Band gaps of crystals of four elements from calculation

For 15 crystals of four elements, the band gaps given in the table were obtained from LDA calculations performed with VASP 6.6.1. The crystal structures used in these calculations had previously been relaxed at the r2SCAN level. The mean atomic mass requires no calculation, as it is fixed by the chemical formula.

| crystal | mean atomic mass (u) | band gap (eV) |
|---|---|---|
| HfAl2PbO6 (P4/mmm) | 53.56 | 2.10 |
| LuYNi2Sb2 (P-4m2) | 104.13 | 0.22 |
| BaCaHf2O6 (I-42m) | 63.04 | 3.99 |
| LaYIn2O6 (P4/mmm) | 55.35 | 1.64 |
| SrTiAl2O6 (P4/mmm) | 28.54 | 0.33 |
| Sr2CdSe2F2 (P-4m2) | 69.08 | 1.68 |
| MgCdPb2N4 (I-4) | 75.89 | 0.00 |
| ZrMo3CN3 (Amm2) | 54.14 | 0.00 |
| Al3Ga2InAs6 (P3m1) | 65.40 | 0.25 |
| ZrW2MoN4 (P3m1) | 76.36 | 0.00 |
| Zr2HfTiO8 (Cm) | 44.73 | 2.81 |
| Ta3Nb3B4C2 (P-3m1) | 74.07 | 0.00 |
| Al2SiGeO7 (Cm) | 24.24 | 3.78 |
| AlGa2InO6 (Cm) | 37.72 | 2.03 |
| Cu2HgSnSe4 (I-42m) | 95.28 | 0.00 |

The mean atomic mass of HfAl2PbO6 (53.56 u) is close to that of ZrMo3CN3 (54.14 u), yet the two differ markedly in band gap, with 2.10 eV against 0.00 eV. In general, a higher mean atomic mass goes along with a smaller band gap in this set.

For BaCaHf2O6 and SrTiAl2O6 the tendency does not hold. With 63.04 u, the mean atomic mass of BaCaHf2O6 is higher than the 28.54 u of SrTiAl2O6, yet its band gap, 3.99 eV, is larger than 0.33 eV. Averaged over the 3 crystals that contain hafnium, the band gap is 2.97 eV, compared with 0.83 eV for the others.